# Results for crystals with the rock-salt structure: density and volume per atom

For 18 crystals with the rock-salt structure, the density and volume per atom were calculated with PBEsol, using the unnamed plane-wave code, and are collected in the table below.

| crystal | density (g/cm³) | volume per atom (Å³) |
|---|---|---|
| AlN | 4.11 | 8.3 |
| NbC | 7.91 | 11.0 |
| NiSi | 5.61 | 12.8 |
| WS | 12.19 | 14.7 |
| SnO | 6.99 | 16.0 |
| PdGe | 8.82 | 16.9 |
| ZnSe | 6.55 | 18.3 |
| LuSe | 9.85 | 21.4 |
| CdSe | 7.13 | 22.3 |
| TaBi | 13.67 | 23.7 |
| YSi | 4.10 | 23.7 |
| SnS | 5.29 | 23.7 |
| BiS | 7.97 | 25.1 |
| SnSe | 6.25 | 26.3 |
| HgTe | 10.07 | 27.1 |
| TmSb | 8.18 | 29.5 |
| SnTe | 6.58 | 31.1 |
| BaS | 4.43 | 31.7 |

The density does not rise or fall with the volume per atom in any consistent manner here. The mean atomic mass in u, divided by the volume per atom in Å³ and multiplied by 1.6605, gives the density in g/cm³. With 13.67 g/cm³, the density of TaBi is the highest in the table. The density of YSi, 4.10 g/cm³, is the lowest. Consider SnO 6.99 g/cm³, SnS 5.29 g/cm³, SnSe 6.25 g/cm³, SnTe 6.58 g/cm³. Moving one element down its group changes the density, but not always in the same direction.